**Calculated maximum atomic spin moment and gap between filled and empty levels of point defects in crystals that contain lithium**

For 6 point defects in crystals that contain lithium, the maximum atomic spin moment and gap between filled and empty levels were calculated with RPBE, using GPAW 26.7.0. The table collects the results. Before these calculations, all structures were relaxed with a different method, PBEsol.

| crystal | crystal structure | defect | max. spin moment of an atom (μB) | gap between filled and empty levels (eV) |
|---|---|---|---|---|
| Li2H2SeO5 | P2_1 | 5% N | 0.3 | 1.13 |
| Li3TaO4 | Pmn2_1 | Ta interstitial, cell of 33 atoms | 0.4 | 0.38 |
| LiCl | R-3m | Cu interstitial, +1% biaxial strain in the (111) plane, cell of 33 atoms | 0.2 | 0.38 |
| Li3BN2 | I4_1/amd | C-doped, cell of 24 atoms | 0.2 | 0.12 |
| Li2NbBiO6 | R3 | Bi vacancy, cell of 39 atoms | 0.5 | 0.00 |
| LiCoO2 | R-3m | Zn-doped, cell of 28 atoms | 0.1 | 0.00 |

The Bi vacancy in Li2NbBiO6 has the largest maximum atomic spin moment in the table, 0.5 μB, and Zn-doped LiCoO2 has the smallest, at 0.1 μB. No clear connection between the maximum atomic spin moment and the gap between filled and empty levels appears among these crystals.